**Table of surface energy and mean nearest-neighbour distance for films with (111) faces**

The following 9 films with (111) faces were calculated with MACE-MPA-0. The program was MACE 0.3.16. The table shows their surface energy and mean nearest-neighbour distance.

<table>
<tr><th>crystal</th><th>crystal structure</th><th>film</th><th>surface energy (J/m²)</th><th>mean nearest-neighbour distance (Å)</th></tr>
<tr><td>TaCo3(111)</td><td>Cu3Au type</td><td>10.4 Å</td><td>2.6</td><td>2.5381</td></tr>
<tr><td>Co(111)</td><td>fcc</td><td>16.0 Å</td><td>2.3</td><td>2.4581</td></tr>
<tr><td>NbRu3(111)</td><td>Cu3Au type</td><td>11.2 Å</td><td>2.2</td><td>2.6918</td></tr>
<tr><td>Ni(111)</td><td>fcc</td><td>4.0 Å</td><td>1.9</td><td>2.4489</td></tr>
<tr><td>CoSi2(111)</td><td>fluorite</td><td>12.2 Å</td><td>1.5</td><td>2.3052</td></tr>
<tr><td>Ru3Sb(111)</td><td>Cu3Au type</td><td>6.8 Å</td><td>1.4</td><td>2.7161</td></tr>
<tr><td>LuGa3(111)</td><td>Cu3Au type</td><td>7.2 Å</td><td>0.9</td><td>2.8945</td></tr>
<tr><td>Al3Ni(111)</td><td>Cu3Au type</td><td>13.3 Å</td><td>0.7</td><td>2.6026</td></tr>
<tr><td>CeO2(111)</td><td>fluorite</td><td>9.5 Å</td><td>0.6</td><td>2.3474</td></tr>
</table>

Among these crystals, the mean nearest-neighbour distance of LuGa3(111) is largest, namely 2.8945 Å. That of CoSi2(111) is smallest, namely 2.3052 Å. The table gives no sign of a clear link between the mean nearest-neighbour distance and the surface energy.